We calculated the maximum shift of a host atom and defect formation energy of 11 point defects in crystals that contain silicon with PBEsol, using VASP. The results are collected in the table.

| crystal | crystal structure | defect | max. shift of a host atom (Å) | defect formation energy (eV) |
|---|---|---|---|---|
| Si3Sn | R3m | Sn vacancy, cell of 27 atoms | 0.761 | 2.267 |
| Si3Sn2C | P3m1 | Si vacancy (next to 4 Si), cell of 23 atoms | 2.000 | 0.621 |
| SnSiO4 | Cmmm | Li interstitial, cell of 25 atoms | 0.207 | 0.665 |
| SiO2 | rutile | O vacancy, cell of 23 atoms | 0.080 | 2.315 |
| ZnSiO3 | R32 | Si-on-Zn antisite, cell of 40 atoms | 0.420 | 1.771 |
| Co4Si3Ge | R3 | Ge-on-Si antisite, cell of 32 atoms | 0.039 | 0.931 |
| SiGe3Sn2 | P3m1 | O interstitial, cell of 25 atoms | 0.535 | −2.139 |
| MgSiN2 | Pna2_1 | Si-on-Mg antisite, cell of 32 atoms | 0.774 | 4.106 |
| W3Mo2Si10 | C2/m | Si vacancy (next to 1 Mo, 5 Si and 4 W), cell of 29 atoms | 0.144 | 3.105 |
| TiNbMoSi6 | P2 | Nb-on-Ti antisite, cell of 36 atoms | 0.032 | 0.183 |
| NiSi2 | fluorite | Ni-on-Si antisite, cell of 24 atoms | 0.120 | −0.902 |

Knowing the maximum shift of a host atom of a crystal in this table tells little about its defect formation energy.

The defects are neutral, and their energies are for atoms exchanged with the pure elements.